Density of states near the Fermi level and maximum atomic spin moment for a set of point defects in crystals that contain vanadium

Listed below are 7 point defects in crystals that contain vanadium together with their density of states near the Fermi level and maximum atomic spin moment, as calculated in VASP 6.6.1 at the r2SCAN level.

```
crystal   crystal structure                                            defect  DOS within 0.4 eV of the Fermi level (states/eV per atom)  max. spin moment of an atom (μB)
TiVO4               P-42_1m                        Ta-doped, cell of 24 atoms                                                      0.202                              1.33
VO2                P4_2/mnm                        Br-doped, cell of 24 atoms                                                      0.223                              1.35
NbVO4                I4_1md                V-on-Nb antisite, cell of 36 atoms                                                      0.315                              1.76
TaNbV2O8               Cmm2  Nb-on-V antisite (site 2 of 2), cell of 24 atoms                                                      0.268                              2.23
TaNb2VO8               Cmm2         O vacancy (site 2 of 4), cell of 23 atoms                                                      0.401                              2.31
VCrO3                   R3c                        Mn-doped, cell of 40 atoms                                                      0.247                              4.12
V2O3                   R-3c                        Mn-doped, cell of 40 atoms                                                      0.454                              4.29
```

The density of states near the Fermi level and the maximum atomic spin moment tend to rise together: a higher density of states near the Fermi level mostly goes with a larger maximum atomic spin moment. The trend does not hold for the V-on-Nb antisite in NbVO4 and Mn-doped VCrO3. Although the density of states near the Fermi level of the V-on-Nb antisite in NbVO4 is higher (0.315 states/eV per atom against 0.247 states/eV per atom), its maximum atomic spin moment of 1.76 μB is smaller than the 4.12 μB of Mn-doped VCrO3. Of the crystals listed, Mn-doped V2O3 has the highest density of states near the Fermi level (0.454 states/eV per atom) and Ta-doped TiVO4 the lowest (0.202 states/eV per atom).